This section looks at 7 crystals of space group P4/mmm that contain lead. For each of them, the net spin moment per atom, density of states near the Fermi level and degree of spin polarisation near the Fermi level were calculated with r2SCAN, using VASP. Before these calculations, the crystal structures were relaxed with PBE, which is another method.

```
crystal    net moment per atom (μB)  DOS within 0.2 eV of the Fermi level (states/eV per atom)  degree of spin polarisation (%)
Mn2HgPb                       2.146                                                       0.54                            44.53
FePbO2                        0.910                                                       0.27                            56.05
VPbSO2                        0.208                                                       0.25                            84.17
CaRu2PbO6                     0.418                                                       0.24                            66.34
SrFe2PbO6                     0.782                                                       0.15                            35.03
TiMnPb2O6                     0.303                                                       0.14                            69.60
NbFePb2O6                     0.483                                                       0.10                            57.55
```

The largest net spin moment per atom is found for Mn2HgPb and the smallest for VPbSO2, with values of 2.146 μB and 0.208 μB. On the whole, the degree of spin polarisation near the Fermi level tends to be lower where the net spin moment per atom is larger. Mn2HgPb and SrFe2PbO6 go against this tendency. Mn2HgPb has the larger net spin moment per atom of the two (2.146 μB against 0.782 μB), but its degree of spin polarisation near the Fermi level (44.53 %) is higher than that of SrFe2PbO6 (35.03 %).